**Calculated lattice parameter a, density of states near the Fermi level and Fermi velocity of crystals with the bcc structure**

The following table gives lattice parameter a, density of states near the Fermi level and Fermi velocity for 10 crystals with the bcc structure. The values were obtained from PBE calculations performed with VASP.

```json
[
  {"crystal": "Ni", "a (Å)": 2.80, "DOS within 0.2 eV of the Fermi level (states/eV per atom)": 1.641, "mean Fermi velocity (×10⁵ m/s)": 2.7},
  {"crystal": "Fe", "a (Å)": 2.83, "DOS within 0.2 eV of the Fermi level (states/eV per atom)": 0.970, "mean Fermi velocity (×10⁵ m/s)": 4.0},
  {"crystal": "Cr", "a (Å)": 2.84, "DOS within 0.2 eV of the Fermi level (states/eV per atom)": 0.709, "mean Fermi velocity (×10⁵ m/s)": 5.3},
  {"crystal": "Tc", "a (Å)": 3.08, "DOS within 0.2 eV of the Fermi level (states/eV per atom)": 1.436, "mean Fermi velocity (×10⁵ m/s)": 5.7},
  {"crystal": "Pt", "a (Å)": 3.16, "DOS within 0.2 eV of the Fermi level (states/eV per atom)": 0.995, "mean Fermi velocity (×10⁵ m/s)": 6.7},
  {"crystal": "W", "a (Å)": 3.19, "DOS within 0.2 eV of the Fermi level (states/eV per atom)": 0.460, "mean Fermi velocity (×10⁵ m/s)": 8.0},
  {"crystal": "Hg", "a (Å)": 3.89, "DOS within 0.2 eV of the Fermi level (states/eV per atom)": 0.191, "mean Fermi velocity (×10⁵ m/s)": 9.1},
  {"crystal": "Cu", "a (Å)": 2.89, "DOS within 0.2 eV of the Fermi level (states/eV per atom)": 0.315, "mean Fermi velocity (×10⁵ m/s)": 10.8},
  {"crystal": "Ag", "a (Å)": 3.30, "DOS within 0.2 eV of the Fermi level (states/eV per atom)": 0.288, "mean Fermi velocity (×10⁵ m/s)": 13.7},
  {"crystal": "Sb", "a (Å)": 3.78, "DOS within 0.2 eV of the Fermi level (states/eV per atom)": 0.635, "mean Fermi velocity (×10⁵ m/s)": 13.9}
]
```

The lattice parameter a ranges from 2.80 Å for Ni to 3.89 Å for Hg. As a rule, though not without exception, the crystals with a larger lattice parameter a also show a higher Fermi velocity. The tendency does not hold for Pt compared with Cu. Although the lattice parameter a of Pt is larger, 3.16 Å as opposed to 2.89 Å, its Fermi velocity of 6.7 ×10⁵ m/s is lower than the 10.8 ×10⁵ m/s of Cu.